### Calculated minimum direct gaps for crystals of two elements

Calculated values of minimum direct gaps follow for 15 crystals of two elements. Method: HSE03. Program: VASP. The crystal structures were relaxed beforehand with PBE+D3(BJ). Note on the mass column: it is taken from the formula and was not calculated.

\begin{tabular}{lrr}
\hline
crystal & mean atomic mass (u) & minimum direct gap (eV) \\
\hline
CdCl2 (R-3m) & 61.10 & 4.800 \\
CdBr2 (R-3m) & 90.74 & 3.912 \\
As2O3 (Pccn) & 39.57 & 3.775 \\
TiCl4 (P2/c) & 37.93 & 3.451 \\
SnCl4 (P2/c) & 52.10 & 3.320 \\
BiBr3 (P-31m) & 112.17 & 3.148 \\
Bi2O3 (Pccn) & 93.19 & 3.036 \\
P2O3 (Pccn) & 21.99 & 2.963 \\
Y2Se3 (R-3m) & 82.95 & 2.747 \\
Sb2O3 (Pccn) & 58.30 & 2.605 \\
SnS2 (CdI2 type) & 60.94 & 2.474 \\
HfS2 (CdI2 type) & 80.87 & 2.466 \\
ZrS2 (CdI2 type) & 51.78 & 2.082 \\
ZrSe2 (CdI2 type) & 83.06 & 1.494 \\
HfSe2 (Pa-3) & 112.14 & 0.617 \\
\hline
\end{tabular}

No clear link between the mean atomic mass and the minimum direct gap appears in these results.